The table below lists 14 crystals of three elements with their shear modulus, band gap and elastic constant C33. All values were calculated with PBE in VASP. Compared with measurements, band gaps from PBE are usually too small.

| crystal | shear modulus (GPa) | band gap (eV) | C33 (GPa) |
|---|---|---|---|
| MgSiO3 (R32) | 121.16 | 4.8 | 439 |
| HfGeO4 (I4_1/a) | 88.54 | 4.1 | 285 |
| NaNbO3 (R3c) | 43.61 | 2.8 | 178 |
| AgIO3 (P6_3) | 1.52 | 2.3 | 28 |
| Mg2PI (P3m1) | 18.59 | 2.0 | 90 |
| NaNbO3 (P4/mbm) | 103.43 | 1.7 | 418 |
| Al7As5P2 (R3m) | 41.79 | 1.4 | 143 |
| Cd4HgS5 (R3m) | 16.95 | 0.5 | 87 |
| MnFeNi (I4mm) | 65.66 | 0.0 | 297 |
| Ti2NCl (P-6m2) | 106.90 | 0.0 | 278 |
| Co3IrSi4 (R3) | 96.62 | 0.0 | 392 |
| ZrCoP2 (P4/nmm) | 84.63 | 0.0 | 265 |
| Al2CuIr (P4/mmm) | 72.04 | 0.0 | 198 |
| ScGaN2 (P4/mmm) | 130.02 | 0.0 | 304 |

If you compare pairs of crystals, the one with the higher shear modulus mostly also has the higher elastic constant C33. The tendency does not hold for Ti2NCl and MnFeNi. The shear modulus of Ti2NCl is 106.90 GPa and that of MnFeNi is 65.66 GPa, but the elastic constant C33 of Ti2NCl (278 GPa) is lower than that of MnFeNi (297 GPa). ScGaN2 comes out on top in shear modulus, at 130.02 GPa, while AgIO3 sits at the bottom with 1.52 GPa.